Table of density and maximum atomic spin moment: crystals that contain iron

The table lists density and maximum atomic spin moment for 8 crystals that contain iron. All values were calculated with PBE in Quantum ESPRESSO.

| crystal | density (g/cm³) | max. spin moment of an atom (μB) |
|---|---|---|
| MnFePt6 (Fm-3m) | 17.733 | 3.80 |
| FeCl2 (rutile) | 3.328 | 3.49 |
| Mn3Fe2RuAs3 (Amm2) | 8.101 | 3.20 |
| FeAl2O4 (spinel) | 4.160 | 3.17 |
| FeNi2Ir (Pmm2) | 12.475 | 2.93 |
| Fe4N (Pm-3m) | 7.239 | 2.73 |
| Fe13Co3 (P4/mmm) | 8.097 | 2.61 |
| FeCu5Sn6 (R-3) | 7.869 | 1.96 |

Across these crystals, maximum atomic spin moment does not follow density in any clear way. Of all entries, MnFePt6 shows the highest density (17.733 g/cm³) and FeCl2 the lowest (3.328 g/cm³).